Mean nearest-neighbour distance and formation energy were calculated for 11 crystals that contain selenium with rev-vdW-DF2 in VASP and are collected below.

| crystal | structure | mean nearest-neighbour distance (Å) | formation energy (eV/atom) |
|---|---|---|---|
| BiSbTeSe2 | R3m | 2.929 | -0.2472 |
| Ga4Te5Se | Cm | 2.728 | -0.1805 |
| Nb2W2Te5Se3 | P3m1 | 2.675 | -0.3993 |
| VWTe3Se | P3m1 | 2.652 | -0.2763 |
| WSn2Se3S3 | P3m1 | 2.595 | -0.3534 |
| Zr2PtSe4S2 | P3m1 | 2.587 | -1.1014 |
| GaIn3Se2S2 | R3m | 2.566 | -0.5359 |
| VSnSe2S2 | P-3m1 | 2.547 | -0.5691 |
| Pt2Se3S | Cm | 2.479 | -0.3963 |
| W2MoSe2S4 | Cm | 2.439 | -0.8593 |
| MgZnSeS | R3m | 2.405 | -1.1141 |

BiSbTeSe2 has the largest mean nearest-neighbour distance in the table, 2.929 Å. MgZnSeS has the smallest, 2.405 Å. In most rows a higher formation energy goes with a larger mean nearest-neighbour distance. Pt2Se3S vs Zr2PtSe4S2: the formation energy of Pt2Se3S is higher (-0.3963 eV/atom vs -1.1014 eV/atom), its mean nearest-neighbour distance smaller (2.479 Å vs 2.587 Å). Contrary to the trend.